Below, 11 films that contain cobalt are listed together with their surface energy and mean nearest-neighbour distance. All values were obtained from calculations with MACE-MPA-0 in MACE 0.3.16.

```
crystal,crystal structure,film,surface energy (J/m²),mean nearest-neighbour distance (Å)
CoAgAs4(11-20),R-3m,6.3 Å,0.4,2.442
GaCo(110),CsCl type,12.2 Å,1.5,2.464
Al2Co(11-20),CdI2 type,5.5 Å,1.5,2.340
CoCu3(110),P4/mmm,5.2 Å,1.6,2.481
CoGe(100),C2/m,5.7 Å,1.7,2.370
CoPt(001),Pmma,18.2 Å,1.8,2.600
TiCo(110),CsCl type,10.4 Å,1.8,2.495
Al2GaCo3(110),P4/mmm,8.0 Å,1.9,2.432
AlCo(110),CsCl type,14.1 Å,2.1,2.444
Al5CoNi4(110),P4/m,9.1 Å,2.2,2.444
Fe2CoNiB2(110),Fmm2,7.2 Å,2.7,2.045
```

Among the crystals listed, CoPt(001) has the largest mean nearest-neighbour distance, at 2.600 Å, and Fe2CoNiB2(110) the smallest, at 2.045 Å. In the present data, the surface energy and the mean nearest-neighbour distance are not related in any evident way.